### Computed band gap and surface energy for films with (11-20) faces

I ran PBE calculations in VASP 6.6.1 for 14 films with (11-20) faces, and the table below gives the band gap and surface energy that came out of them.

```
crystal          crystal structure   film  band gap (eV)  surface energy (J/m²)
HfTiC2(11-20)                 R-3m  6.4 Å           0.00                    3.3
InP(11-20)                wurtzite  8.4 Å           1.44                    0.5
HfTaC2(11-20)                 R-3m  4.8 Å           0.00                    3.6
Al2TeC(11-20)                  R3m  7.3 Å           0.83                    0.4
Ti4Al2CN(11-20)              P-3m1  6.1 Å           0.00                    2.3
Ga3Sb2As(11-20)               P3m1  4.3 Å           1.08                    0.4
AgBiAsI(11-20)                P3m1  6.4 Å           0.00                    0.3
LiGaSe2(11-20)                 R3m  6.1 Å           1.45                    0.3
ZnS(11-20)                     R3m  9.6 Å           2.44                    0.4
In2CO(11-20)                   R3m  9.2 Å           0.00                    0.9
Pb4SeS3(11-20)                R-3m  8.6 Å           1.34                    0.2
In2AsP(11-20)                  R3m  6.4 Å           0.64                    0.5
HgZnTe2(11-20)                P3m1  4.5 Å           2.00                    0.1
LiAlS2(11-20)                  R3m  7.6 Å           2.61                    0.3
```

The band gap tends to move opposite to the surface energy, in the sense that crystals whose surface energy is higher mostly have a smaller band gap. InP(11-20) and AgBiAsI(11-20) go against the trend. With a surface energy of 0.5 J/m², InP(11-20) lies above AgBiAsI(11-20) at 0.3 J/m², while its band gap is larger, at 1.44 eV against 0.00 eV. ZnS(11-20) is likewise out of line when set next to Pb4SeS3(11-20). It has the higher surface energy of the two (0.4 J/m², against 0.2 J/m² for Pb4SeS3(11-20)), while its band gap of 2.44 eV is larger than the 1.34 eV found for Pb4SeS3(11-20).